## Computed values of density and mean nearest-neighbour distance for crystals of three elements

For 10 crystals of three elements, the table gives the density and mean nearest-neighbour distance as calculated with SevenNet-l3i5 in SevenNet 0.13.0.

| crystal | structure | density (g/cm³) | mean nearest-neighbour distance (Å) |
|---|---|---|---|
| AlB5N6 | P3m1 | 3.4 | 1.581 |
| B2AsN | R3m | 4.8 | 1.707 |
| WSiO5 | I4mm | 4.5 | 1.737 |
| TiIr3O8 | C2/m | 9.5 | 1.984 |
| VMnN2 | R-3m | 6.4 | 2.055 |
| Mg2ZnO3 | Immm | 4.6 | 2.126 |
| Ca3MgO4 | P4/mmm | 3.3 | 2.259 |
| Zn3SeS2 | P6_3mc | 4.4 | 2.380 |
| EuNi2Ge2 | I4/mmm | 8.0 | 2.543 |
| MgCdS2 | P4/mmm | 4.2 | 2.696 |

In this table, the density and the mean nearest-neighbour distance are not related in any clear way. No crystal here exceeds TiIr3O8 in density, and none falls below Ca3MgO4. Among the crystals, 3 contain magnesium. Their densities average 4.0 g/cm³, those of the others 5.9 g/cm³.